The table lists the mean nearest-neighbour distance and formation energy of 14 crystals that contain carbon, all calculated with PBEsol in VASP.

```
crystal         structure  mean nearest-neighbour distance (Å)  formation energy (eV/atom)
Na2SnAsCO7         P2_1/m                                1.708                     -1.5735
Ti3CN                 R-3                                2.077                     -1.1977
Al8C4SO3              R3m                                1.938                     -0.8869
Ti4AlGaC2           P-6m2                                2.278                     -0.7969
Zr2InC           P6_3/mmc                                2.501                     -0.7886
SrMg2CO              P3m1                                2.316                     -0.7524
Zr2Ta3Si2C3           R3m                                2.310                     -0.6256
TbNi2B2C           I4/mmm                                1.845                     -0.5567
CaH2Se3CCl           C2/m                                1.829                     -0.4590
TaW2Mo2C5           P-6m2                                2.186                     -0.2352
MgSnSeC              Amm2                                2.273                      0.1353
ZrTa3Si4C8          I-4m2                                1.965                      0.1717
ThIn4C4              I4/m                                2.271                      0.7202
AlGaC        half-Heusler                                2.363                      0.9661
```

The mean nearest-neighbour distance varies from crystal to crystal without any evident link to the formation energy. Zr2InC has the largest mean nearest-neighbour distance in the table, 2.501 Å, and Na2SnAsCO7 the smallest, 1.708 Å.